Below are the change in volume per atom and density of states near the Fermi level of 20 magnesium-doped crystals. These were computed, not measured. We used r2SCAN as run in the unnamed code.

| crystal | crystal structure | defect | change in volume (%) | DOS within 0.4 eV of the Fermi level (states/eV per atom) |
|---|---|---|---|---|
| CaNbPd6 | P4/mmm | Mg-doped, cell of 32 atoms | -1.35 | 0.401 |
| Pd5GeSn | P4/mmm | Mg-doped, cell of 28 atoms | -0.63 | 0.228 |
| ScB2 | P6/mmm | Mg-doped, cell of 24 atoms | -0.55 | 0.255 |
| InPd3 | I4/mmm | Mg-doped, cell of 32 atoms | -0.53 | 0.519 |
| Sc4Ir7Si6 | Im-3m | Mg-doped, cell of 34 atoms | -0.31 | 0.387 |
| InNi3Sn2 | P6/mmm | Mg-doped, cell of 36 atoms | -0.31 | 0.411 |
| Cu5Au2Pd | P4/mmm | Mg-doped, cell of 32 atoms | -0.21 | 0.272 |
| MoN | P6_3mc | Mg-doped, cell of 48 atoms | -0.09 | 0.377 |
| ZnAgPt2 | Pmmm | Mg-doped, +1% biaxial strain in the (100) plane, cell of 32 atoms | -0.08 | 0.315 |
| Ac4LiHgGe2 | R-3m | Mg-doped, cell of 32 atoms | -0.03 | 0.799 |
| Ti2In5 | P4/mbm | Mg-doped, cell of 28 atoms | 0.06 | 0.660 |
| Ag | P6_3/mmc | Mg-doped, cell of 48 atoms | 0.09 | 0.253 |
| TiNbB2 | Amm2 | Mg-doped, cell of 28 atoms | 0.60 | 0.369 |
| ZnPb | CsCl type | Mg-doped, cell of 32 atoms | 0.64 | 0.442 |
| AlRu | CsCl type | Mg-doped, cell of 32 atoms | 0.69 | 0.777 |
| Ti3MoSi8 | Imm2 | Mg-doped, cell of 60 atoms | 0.81 | 0.356 |
| Ti4Mo4C5 | Cm | Mg-doped, cell of 26 atoms | 0.83 | 0.500 |
| GaIn2Sb3 | P3m1 | Mg-doped, cell of 24 atoms | 0.89 | 0.165 |
| MoP | WC type | Mg-doped, cell of 36 atoms | 1.11 | 0.377 |
| Co2NiS4 | I4_1/amd | Mg-doped, cell of 28 atoms | 3.35 | 0.606 |

The change in volume per atom ranged from -1.35 % for Mg-doped CaNbPd6 to 3.35 % for Mg-doped Co2NiS4. We looked for a link between change in volume per atom and density of states near the Fermi level. The table showed none that was clear.